Listed are 8 crystals of space group Imma together with their bulk modulus, shear modulus and maximum zone-centre phonon frequency without LO shift. The values were calculated in UPET 0.3.1 with PET-OMat-S.

| crystal | bulk modulus (GPa) | shear modulus (GPa) | max. phonon at Γ, no LO shift (cm⁻¹) |
|---|---|---|---|
| TaCoCu | 189.0 | 81.32 | 375.07 |
| TaNbV | 178.9 | 44.14 | 367.44 |
| MnZnNiO4 | 154.5 | 68.41 | 640.36 |
| PdReS4 | 38.4 | 21.34 | 351.43 |
| Li2PtP2O7 | 34.7 | 26.40 | 1149.40 |
| ZnGeH6 | 27.0 | 17.80 | 1592.21 |
| ZnSiH6 | 24.8 | 16.47 | 1898.93 |
| ZnSnH6 | 23.6 | 18.29 | 1581.09 |

- The maximum zone-centre phonon frequency without LO shift ranges from 351.43 cm⁻¹ for PdReS4 to 1898.93 cm⁻¹ for ZnSiH6.
- The bulk modulus and the maximum zone-centre phonon frequency without LO shift tend to move in opposite directions: where the bulk modulus is higher, the maximum zone-centre phonon frequency without LO shift is mostly lower.
- The tendency does not hold for TaCoCu and PdReS4. With a bulk modulus of 189.0 GPa, TaCoCu exceeds PdReS4 (38.4 GPa) in this respect, but its maximum zone-centre phonon frequency without LO shift of 375.07 cm⁻¹ is higher than that of PdReS4, which is 351.43 cm⁻¹.
- The 3 crystals that contain hydrogen have a mean maximum zone-centre phonon frequency without LO shift of 1690.74 cm⁻¹, against 576.74 cm⁻¹ for the remaining entries.